# Calculated elastic constant C33 and minimum optical phonon frequency of crystals of space group P-4m2

This table holds calculated elastic constant C33 and minimum optical phonon frequency for 18 crystals of space group P-4m2. I ran the calculations in UPET at the PET-OMAD-S level.

```
crystal     C33 (GPa)  min. optical phonon at Γ (cm⁻¹)
NbAl2W5        426.27                              107
HfSiC2         299.14                              208
Ti2Pt2SiGe     222.06                              105
Zr2ZnCuSi4     177.33                              131
Si7C           174.54                              103
MgZnO2         149.47                              175
YTaGa3Ag3      141.44                               58
Si7Ge          132.35                               96
HfSiGe2        131.19                               46
Sc2ZnCuSi4     124.56                              112
Zr2Al3Tl3      115.52                               62
Si3Sn          104.79                               84
Ga3InAs4        89.21                               48
CsGaCuAs2       78.31                               39
GaIn3As4        76.34                               44
InAlSb2         66.95                               52
HfAlTlBi2       57.75                               35
MgCdTe2         45.75                               38
```

The elastic constant C33 ranges from 45.75 GPa for MgCdTe2 to 426.27 GPa for NbAl2W5. Crystals with a higher minimum optical phonon frequency mostly have a higher elastic constant C33 as well. One deviation concerns MgZnO2 and NbAl2W5: with 175 cm⁻¹ against 107 cm⁻¹, MgZnO2 has the higher minimum optical phonon frequency, yet its elastic constant C33, 149.47 GPa, is lower than the 426.27 GPa of NbAl2W5.

Not all of the crystals here are known to be makeable, and calculations of this kind do not decide it. Some exist only on paper.